The lattice parameter a and band gap of crystals of space group P3m1 that contain nitrogen from calculation

I ran revPBE calculations in GPAW for 8 crystals of space group P3m1 that contain nitrogen, and the table gives their lattice parameter a and band gap. The mean atomic mass column is derived from the formulas, not from the calculations.

| crystal | mean atomic mass (u) | a (Å) | band gap (eV) |
|---|---|---|---|
| B2PN | 16.65 | 2.91 | 0.57 |
| TiTaCN | 63.71 | 3.04 | 0.00 |
| TaNbN | 95.95 | 3.13 | 0.00 |
| HfTaCN | 96.36 | 3.14 | 0.00 |
| ZrTaCN | 74.55 | 3.15 | 0.00 |
| Ga3AlN4 | 36.52 | 3.24 | 1.97 |
| ScAl2GaN4 | 28.08 | 3.27 | 2.92 |
| ScInN2 | 46.95 | 3.58 | 1.37 |

Averaged over the 4 crystals that contain tantalum, the band gap is 0.00 eV. For the rest it is 1.71 eV. The mean atomic mass and the band gap tend to move in opposite directions in this set. An exception to this is Ga3AlN4. Its mean atomic mass (36.52 u) is higher than that of B2PN (16.65 u), yet its band gap (1.97 eV) is larger than the 0.57 eV of B2PN.